**Density, formation energy and mean nearest-neighbour distance of crystals that contain tantalum**

This table brings together 7 crystals that contain tantalum and their density, formation energy and mean nearest-neighbour distance. The numbers come from revPBE calculations run in VASP 6.6.1.

```
crystal            density (g/cm³)  formation energy (eV/atom)  mean nearest-neighbour distance (Å)
TaCo2Ir (P4/mmm)             15.32                      -0.381                               2.6554
Hf2TaWN2 (P4mm)              14.11                      -0.342                               2.2604
Ta2SiC (R-3m)                11.66                      -0.379                               2.3356
TiTa2N3 (P-6)                11.01                      -1.151                               2.0815
Ti2TaWN2 (P4mm)              10.75                      -0.413                               2.1826
CaLaTa2O6 (Fm-3m)             7.84                      -2.587                               2.2036
Sr3LiTaO6 (R-3c)              5.54                      -2.692                               2.1832
```

The density ranges from 5.54 g/cm³ for Sr3LiTaO6 up to 15.32 g/cm³ for TaCo2Ir. As a rule of thumb, the formation energy tends to be higher where the density is higher. There are exceptions. TaCo2Ir goes against this: its density is higher than that of Hf2TaWN2 (15.32 g/cm³ against 14.11 g/cm³), yet its formation energy is lower (-0.381 eV/atom against -0.342 eV/atom).